Crystals of space group P3m1 that contain carbon: density of states near the Fermi level and mean nearest-neighbour distance

For 6 crystals of space group P3m1 that contain carbon, the table gives density of states near the Fermi level and mean nearest-neighbour distance. The values come from r2SCAN calculations run in the unnamed code. The column of mean atomic mass is taken from the formulas alone.

<table>
<tr><th>crystal</th><th>DOS within 0.2 eV of the Fermi level (states/eV per atom)</th><th>mean atomic mass (u)</th><th>mean nearest-neighbour distance (Å)</th></tr>
<tr><td>TiMoC2</td><td>0.492</td><td>41.96</td><td>2.049</td></tr>
<tr><td>HfMoC</td><td>0.486</td><td>95.48</td><td>2.184</td></tr>
<tr><td>NbSi2C3</td><td>0.453</td><td>30.85</td><td>1.931</td></tr>
<tr><td>TaMoAsC</td><td>0.355</td><td>90.96</td><td>2.330</td></tr>
<tr><td>Si2Ge2PbC</td><td>0.220</td><td>70.11</td><td>2.244</td></tr>
<tr><td>Si5GeC4</td><td>0.150</td><td>26.11</td><td>1.935</td></tr>
</table>

Mean nearest-neighbour distance ranges from 1.931 Å for NbSi2C3 up to 2.330 Å for TaMoAsC. Crystals with a larger mean nearest-neighbour distance mostly have a higher mean atomic mass as well. Compare TaMoAsC with HfMoC. TaMoAsC has the larger mean nearest-neighbour distance, 2.330 Å against 2.184 Å, and still its mean atomic mass of 90.96 u is lower than the 95.48 u of HfMoC.